# Computed density of states near the Fermi level and elastic constant C12 of crystals of two elements

Here are 18 crystals of two elements. For each one we give the density of states near the Fermi level and elastic constant C12, calculated with PBEsol in VASP 6.6.1.

| crystal | structure | DOS within 0.2 eV of the Fermi level (states/eV per atom) | C12 (GPa) |
|---|---|---|---|
| AgW4 | I4/mmm | 0.891 | 243.6 |
| WB2 | P6_3/mmc | 0.122 | 162.1 |
| Co2P | antifluorite | 0.516 | 139.4 |
| Al2Mo | P6/mmm | 0.593 | 136.1 |
| LiFe3 | Cu3Au type | 0.766 | 130.2 |
| LuNi2 | cubic Laves | 0.610 | 115.5 |
| InAg5 | P-62m | 0.277 | 108.0 |
| NbP2 | I4/mmm | 0.393 | 102.7 |
| NiGe2 | fluorite | 0.367 | 101.9 |
| ZrZn3 | Cu3Au type | 0.652 | 90.9 |
| NbSi2 | P6_422 | 0.391 | 75.5 |
| WPb2 | P6_222 | 0.627 | 73.4 |
| YAl | CsCl type | 0.355 | 57.5 |
| MgZn | P4/mmm | 0.319 | 49.5 |
| Al2Rh | P4/mmm | 0.414 | 42.9 |
| Ca3Al | Fm-3m | 0.728 | 23.4 |
| CaAl6 | Pm-3m | 0.220 | 10.1 |
| CsBi | P4/mmm | 0.434 | 0.3 |

Of all crystals here, AgW4 has the highest elastic constant C12: 243.6 GPa. CsBi has the lowest elastic constant C12: 0.3 GPa. Sort the crystals by the density of states near the Fermi level, and the elastic constant C12 shows no clear pattern. The mean elastic constant C12 is 159.7 GPa for the 3 crystals that contain tungsten. It is 78.9 GPa for all the others.